Crystals of space group Pmm2 that contain iodine: lattice parameter a and formation energy

This table holds calculated values of the lattice parameter a and formation energy for 8 crystals of space group Pmm2 that contain iodine. All calculations used PET-MAD-S 1.6 and were run in UPET 0.3.1.

| crystal | a (Å) | formation energy (eV/atom) |
|---|---|---|
| KCuAgI3 | 4.3507 | -0.8341 |
| CaZnAsI | 4.3034 | -0.8934 |
| CaMgAsI | 4.5036 | -1.1169 |
| KNaAgI3 | 4.4616 | -1.2377 |
| KLiAgI3 | 4.4008 | -1.2416 |
| Cs2Pb2I3Br3 | 6.1507 | -1.4527 |
| Cs2Pb2I3Cl3 | 6.0270 | -1.5301 |
| Cs2Pb2I3F3 | 4.9046 | -1.9290 |

As a rule, the formation energy tends to be lower where the lattice parameter a is larger. Compare CaMgAsI and KLiAgI3: CaMgAsI has a larger lattice parameter a, 4.5036 Å against 4.4008 Å, and still its formation energy of -1.1169 eV/atom is higher than the -1.2416 eV/atom of KLiAgI3. Likewise, Cs2Pb2I3Br3 has a larger lattice parameter a than Cs2Pb2I3F3, at 6.1507 Å compared with 4.9046 Å, and still its formation energy is higher, with -1.4527 eV/atom for Cs2Pb2I3Br3 against -1.9290 eV/atom for Cs2Pb2I3F3. The series Cs2Pb2I3F3 -1.9290 eV/atom, Cs2Pb2I3Cl3 -1.5301 eV/atom, Cs2Pb2I3Br3 -1.4527 eV/atom replaces one element by the next heavier member of its group, and the formation energy grows each time.